### Calculated Poisson's ratio, Debye temperature and volume per atom of crystals of space group Pmmm

We calculated the Poisson's ratio, Debye temperature and volume per atom of 11 crystals of space group Pmmm with SevenNet-0, using SevenNet. The results are collected in the table.

```
crystal    Poisson's ratio  elastic Debye temperature (K)  volume per atom (Å³)
SiGeSn2O8             0.29                          619.7                 10.82
HfTa3O8               0.36                          374.2                 12.24
Fe2Ni5Rh              0.35                          369.1                 11.51
Co2NiPt               0.36                          360.9                 12.14
Fe2Ni5Pd              0.36                          355.2                 11.61
MnCoNi5Au             0.37                          330.8                 11.83
AlCoRh                0.38                          307.0                 16.13
Fe2CoPt               0.34                          295.8                 12.30
MnZnNiRh              0.42                          239.2                 13.20
Li2MgAg               0.35                          220.6                 18.15
ScHfGa4               0.43                          179.9                 17.72
```

Crystals with a larger volume per atom mostly have a lower Debye temperature. Compare HfTa3O8 with Fe2Ni5Pd. The volume per atom of HfTa3O8 is larger (12.24 Å³ against 11.61 Å³), while its Debye temperature is higher (374.2 K against 355.2 K), contrary to the tendency.

Averaged over the 5 crystals that contain nickel, the volume per atom is 12.06 Å³. The remaining crystals give a mean of 14.56 Å³. Of the crystals in the table, Li2MgAg has the largest volume per atom (18.15 Å³) and SiGeSn2O8 the smallest (10.82 Å³).